### Calculated mean nearest-neighbour distances for crystals that contain antimony

This report covers 8 crystals that contain antimony. Their mean nearest-neighbour distances were obtained from PBE+D3 calculations carried out with GPAW. The mean atomic mass is not a calculated property here. It is taken straight from the composition given by the formula.

| crystal | mean atomic mass (u) | mean nearest-neighbour distance (Å) |
|---|---|---|
| Sb2Te3 (R-3m) | 125.3 | 3.05 |
| Ga3Sb2As (Imm2) | 87.9 | 2.55 |
| GaInSbAs (Pmm2) | 95.3 | 2.61 |
| BiSb (R3m) | 165.4 | 3.02 |
| Ga4SbAs2P (I-42m) | 72.7 | 2.45 |
| AlGa2InSb4 (Pm) | 96.0 | 2.69 |
| Al2In2BiSbAs2 (Pmm2) | 95.5 | 2.61 |
| Al3SbP2 (P3m1) | 44.1 | 2.42 |

The mean nearest-neighbour distance and the mean atomic mass broadly move together here. Where the mean nearest-neighbour distance is larger, the mean atomic mass is mostly higher too. Compare Sb2Te3 with BiSb. Although Sb2Te3 has a larger mean nearest-neighbour distance (3.05 Å versus 3.02 Å), its mean atomic mass is lower (125.3 u versus 165.4 u). Sorted from the largest mean nearest-neighbour distance to the smallest mean nearest-neighbour distance, the list starts with Sb2Te3 at 3.05 Å and ends with Al3SbP2 at 2.42 Å.